The table below covers 17 films that contain germanium. The electron affinity, minimum direct gap and ionisation energy in it were calculated with LDA, using CP2K. One thing to keep in mind: the structures were relaxed beforehand with a different method, r2SCAN.

| crystal | crystal structure | film | electron affinity (eV) | minimum direct gap (eV) | ionisation energy (eV) |
|---|---|---|---|---|---|
| Si2Ge2F(0001) | – | 13 Å, H-capped, F at the surface | 7.0 | 0.59 | 7.56 |
| TiGeO4(100) | P-42_1m | 9.1 Å | 6.2 | 1.88 | 8.10 |
| Al2Ga2GeO8(001) | C2/m | 22.9 Å | 5.6 | 1.45 | 7.03 |
| Si2Ge2Cl(0001) | – | 13 Å, H-capped, Cl at the surface | 5.6 | 0.64 | 6.04 |
| Si2Ge2Br(0001) | – | 13 Å, H-capped, Br at the surface | 5.3 | 0.60 | 5.69 |
| ZnGeN2(11-20) | R3m | 6.4 Å | 5.1 | 0.78 | 5.87 |
| Sc2GeTe4(100) | I-4m2 | 8.8 Å | 4.5 | 0.63 | 5.10 |
| GeC5(11-20) | P3m1 | 8.3 Å | 4.3 | 0.78 | 4.84 |
| Si3Ge4C(11-20) | R3m | 3.7 Å | 4.3 | 0.83 | 4.96 |
| GeSn5C4(11-20) | R3m | 7.5 Å | 4.3 | 0.54 | 4.70 |
| Ge3Sn(10-10) | P-3m1 | 14.4 Å, H-capped | 3.8 | 0.16 | 3.95 |
| Si3GeSn2(100) | Imm2 | 6.1 Å, H-capped | 3.6 | 0.89 | 4.52 |
| Si2Ge2H(0001) | – | 13 Å, H-capped, H at the surface | 3.3 | 0.82 | 3.97 |
| Mg2Ge(111) | antifluorite | 3.7 Å | 3.1 | 0.71 | 3.68 |
| SiGe(001) | C2/c | 4.8 Å, H-capped | 3.0 | 1.93 | 4.87 |
| SiGe2(100) | Imma | 4.0 Å, H-capped | 2.6 | 2.13 | 4.76 |
| GeSiC2(100) | P-4m2 | 7.9 Å, H-capped | 2.4 | 2.35 | 4.62 |

For electron affinity, the two ends are Si2Ge2F(0001) at 7.0 eV and GeSiC2(100) at 2.4 eV. If you sort by ionisation energy, you'll see that the electron affinity mostly goes up along with it, so a higher ionisation energy tends to come with a larger electron affinity. If you compare SiGe2(100) with Ge3Sn(10-10), it goes against the trend. SiGe2(100) has the higher ionisation energy (4.76 eV against 3.95 eV), and still its electron affinity (2.6 eV) is smaller than that of Ge3Sn(10-10) (3.8 eV). For GeSn5C4(11-20) and GeSiC2(100) the ionisation energy hardly differs (4.70 eV and 4.62 eV), while the electron affinity clearly does (4.3 eV and 2.4 eV).